# Table of calculated mean nearest-neighbour distance and density: crystals that contain niobium

The table lists the mean nearest-neighbour distance and density of 15 crystals that contain niobium, calculated with PET-OMAD-S in UPET. The mean atomic mass column derives from the formula of each crystal, not from the calculations.

| crystal | structure | mean atomic mass (u) | mean nearest-neighbour distance (Å) | density (g/cm³) |
|---|---|---|---|---|
| TaNbRh6 | P4/mmm | 111 | 2.72 | 13.03 |
| Hf2TaNbC4 | P4/mmm | 85 | 2.25 | 12.22 |
| HfNb2N3 | I4/mmm | 68 | 2.16 | 10.34 |
| NbMo3 | R-3m | 95 | 2.74 | 10.00 |
| TiTaNb2 | Pmmm | 104 | 2.81 | 10.00 |
| Nb3CN2 | C2/m | 53 | 2.17 | 8.22 |
| MgNb3 | Pm-3n | 76 | 2.69 | 7.09 |
| TaNbW2S8 | Pm | 75 | 2.39 | 6.99 |
| ZrNb2Si2N5 | R3m | 40 | 2.04 | 6.80 |
| TiTa2NbAl8 | Imm2 | 60 | 2.71 | 6.31 |
| NbAg3Se4 | Ima2 | 92 | 2.49 | 6.17 |
| Ti3NbC4 | Pmmm | 36 | 2.15 | 5.80 |
| Nb2SbAsO10 | Pm | 39 | 1.89 | 4.88 |
| Ti2NbVSi8 | C222 | 39 | 2.50 | 4.72 |
| NbMoS4 | Cmmm | 53 | 2.38 | 4.69 |

Ranking the crystals by mean nearest-neighbour distance and by mean atomic mass gives broadly similar orders, with a larger mean nearest-neighbour distance usually meaning a higher mean atomic mass. The tendency does not hold between Ti2NbVSi8 and HfNb2N3: the mean nearest-neighbour distance is 2.50 Å for Ti2NbVSi8 and 2.16 Å for HfNb2N3, but the mean atomic mass is 39 u for Ti2NbVSi8 and 68 u for HfNb2N3, so Ti2NbVSi8 has the lower mean atomic mass. Of all entries, TiTaNb2 reaches the largest mean nearest-neighbour distance (2.81 Å), while Nb2SbAsO10 shows the smallest (1.89 Å).